# Surface energy, work function and mean nearest-neighbour distance of films with (010) faces

The table lists the surface energy, work function and mean nearest-neighbour distance of 9 films with (010) faces. All values were calculated with r2SCAN in VASP.

| crystal | crystal structure | film | surface energy (J/m²) | work function (eV) | mean nearest-neighbour distance (Å) |
|---|---|---|---|---|---|
| HfTi4N5(010) | Immm | 8.6 Å | 1.578 | 2.480 | 2.08 |
| Ti2Ni2SiGe(010) | P2_1/m | 5.5 Å | 2.529 | 4.593 | 2.38 |
| HfCoNiSi2(010) | C2/m | 7.4 Å | 2.592 | 4.689 | 2.32 |
| NiGe(010) | Pnma | 5.2 Å | 1.560 | 4.584 | 2.30 |
| W2MoSi4Ge2(010) | C2/m | 4.6 Å | 2.056 | 4.655 | 2.51 |
| AgW3(010) | Immm | 8.8 Å | 2.596 | 4.963 | 2.66 |
| NbW(010) | Cmme | 6.8 Å | 2.950 | 4.744 | 2.74 |
| IrGe(010) | Pnma | 7.1 Å | 1.729 | 4.754 | 2.42 |
| Rb2Pd3Se4(010) | Fddd | 11.3 Å | 0.778 | 4.222 | 2.67 |

In most cases, the crystal with the larger work function also has the higher surface energy. IrGe(010) and Ti2Ni2SiGe(010) go against this tendency. The work function of IrGe(010) is larger, at 4.754 eV against 4.593 eV. Yet its surface energy is lower, at 1.729 J/m² against 2.529 J/m².